## Crystals that contain sulfur: band gap and formation energy

For 13 crystals that contain sulfur, the band gap and formation energy were calculated with PBEsol in GPAW and are given in the table. Values of the mean atomic mass derive from the formula rather than from the calculations.

<table>
<tr><th>crystal</th><th>structure</th><th>band gap (eV)</th><th>formation energy (eV/atom)</th><th>mean atomic mass (u)</th></tr>
<tr><td>K3NaH4S4</td><td>P1</td><td>2.999</td><td>-0.74</td><td>22.71</td></tr>
<tr><td>GaBSF4</td><td>F-43m</td><td>0.000</td><td>-1.71</td><td>26.94</td></tr>
<tr><td>Ni2SO</td><td>P3m1</td><td>0.000</td><td>-0.44</td><td>41.36</td></tr>
<tr><td>Cr2CuS4</td><td>P2/m</td><td>0.000</td><td>-0.58</td><td>42.25</td></tr>
<tr><td>TiMoS3</td><td>P2_1/m</td><td>0.000</td><td>-1.21</td><td>48.00</td></tr>
<tr><td>NaAg3S2</td><td>Ibam</td><td>1.506</td><td>-0.30</td><td>68.45</td></tr>
<tr><td>Sn2SeS3</td><td>Imm2</td><td>0.581</td><td>-0.42</td><td>68.76</td></tr>
<tr><td>Ti2WMoSe2S2</td><td>P3m1</td><td>0.000</td><td>-0.74</td><td>74.70</td></tr>
<tr><td>Zn2Cd2TeSe2S</td><td>P3</td><td>0.853</td><td>-0.56</td><td>84.15</td></tr>
<tr><td>Zn6Te4SeS</td><td>P-4m2</td><td>1.032</td><td>-0.48</td><td>84.48</td></tr>
<tr><td>GaInAu2S4</td><td>P222_1</td><td>0.000</td><td>-0.34</td><td>88.34</td></tr>
<tr><td>Sn2TeS</td><td>C2/m</td><td>0.000</td><td>-0.34</td><td>99.27</td></tr>
<tr><td>HgPb5Te5S</td><td>Cm</td><td>0.721</td><td>-0.23</td><td>158.89</td></tr>
</table>

The highest formation energy in the table is found for HgPb5Te5S (-0.23 eV/atom), the lowest for GaBSF4 (-1.71 eV/atom). The formation energy mostly increases along with the mean atomic mass. This does not hold for Ti2WMoSe2S2 and Ni2SO. The mean atomic mass of Ti2WMoSe2S2 is higher, 74.70 u against 41.36 u, while its formation energy is lower, -0.74 eV/atom against -0.44 eV/atom. Zn6Te4SeS is also an exception. Although a higher mean atomic mass is recorded for Zn6Te4SeS than for NaAg3S2 (84.48 u vs. 68.45 u), a lower formation energy is obtained for it (-0.48 eV/atom vs. -0.30 eV/atom).

The calculations do not indicate whether each crystal can be made, and some of those listed exist only on paper.